### The lattice parameter c, volume per atom, density and formation energy of crystals of space group Cm that contain oxygen

For this report I calculated the lattice parameter c, volume per atom, density and formation energy of 9 crystals of space group Cm that contain oxygen, using RPBE in SIESTA, and the results are gathered in the table below.

```
crystal,c (Å),volume per atom (Å³),density (g/cm³),formation energy (eV/atom)
Mg2CdO3,8.14,14.31,4.0,-1.99
Y2HfSiO7,5.26,15.15,4.9,-3.26
Zn2CdO3,8.14,14.25,5.7,-1.26
Lu2HfSiO7,5.26,14.76,6.8,-3.21
MgZn3Cd2O6,8.11,14.26,5.3,-1.45
MgZnO2,7.84,12.77,4.0,-1.98
Hf2TiSnO8,7.95,14.04,6.4,-2.74
MgZnCdO3,8.10,14.28,4.8,-1.63
Mg3ZnCd2O6,8.12,14.29,4.4,-1.81
```

On the whole, crystals with a higher formation energy also have a larger lattice parameter c, although the pattern is not perfect. One exception concerns MgZnCdO3 and Mg2CdO3. The formation energy is higher for MgZnCdO3 (−1.63 eV/atom) than for Mg2CdO3 (−1.99 eV/atom), while the lattice parameter c of MgZnCdO3, at 8.10 Å, is smaller than that of Mg2CdO3, at 8.14 Å. If the table is split into the 3 crystals that contain hafnium and the remainder, the mean lattice parameter c is 6.16 Å for the first group and 8.07 Å for the second.